# Results for crystals that contain strontium: volume per atom, band gap and density

Calculations with PBE+D4 in VASP gave the volume per atom, band gap and density of the 7 crystals that contain strontium shown below. Mean atomic mass is determined by the formula and was not calculated.

| crystal | mean atomic mass (u) | volume per atom (Å³) | band gap (eV) | density (g/cm³) |
|---|---|---|---|---|
| SrF2 (fluorite) | 42 | 16.6 | 6.819 | 4.20 |
| Sr2AlSbO6 (Fm-3m) | 42 | 11.9 | 2.063 | 5.86 |
| NaSr3SbO6 (R-3c) | 46 | 14.7 | 3.012 | 5.16 |
| Sr2HN (R-3m) | 48 | 19.5 | 1.787 | 4.05 |
| Na2Sr6BiSbO12 (R-3) | 50 | 15.1 | 2.012 | 5.46 |
| NaSr3BiO6 (R-3c) | 54 | 15.5 | 1.788 | 5.74 |
| Sr2Bi (I4/mmm) | 128 | 38.8 | 0.000 | 5.49 |

Where the band gap is larger, the mean atomic mass is mostly lower. The trend does not hold for NaSr3SbO6 against Sr2AlSbO6. Although NaSr3SbO6 has a larger band gap, 3.012 eV compared with 2.063 eV, its mean atomic mass of 46 u is higher than the 42 u of Sr2AlSbO6. The band gap ranges from 0.000 eV for Sr2Bi to 6.819 eV for SrF2. For the 3 entries that contain bismuth, the mean band gap comes to 1.267 eV. For the rest it is 3.420 eV.